Crystals that contain sulfur compared by shear modulus and band gap

This brief covers 7 crystals that contain sulfur. For each, it gives shear modulus and band gap. The values come from vdW-DF-cx calculations run in SIESTA.

| crystal | structure | shear modulus (GPa) | band gap (eV) |
|---|---|---|---|
| GeS2 | Pa-3 | 16.3 | 0.0 |
| WS2 | Pa-3 | 60.2 | 0.0 |
| PtSeS | P3m1 | 36.3 | 0.0 |
| SeS | C2 | 19.3 | 0.6 |
| SnS2 | R-3m | 23.8 | 0.7 |
| GeS2 | I-42d | 17.6 | 1.8 |
| Ca2SeS | P4/mmm | 38.8 | 2.2 |

Knowing the shear modulus of a crystal here says little about its band gap.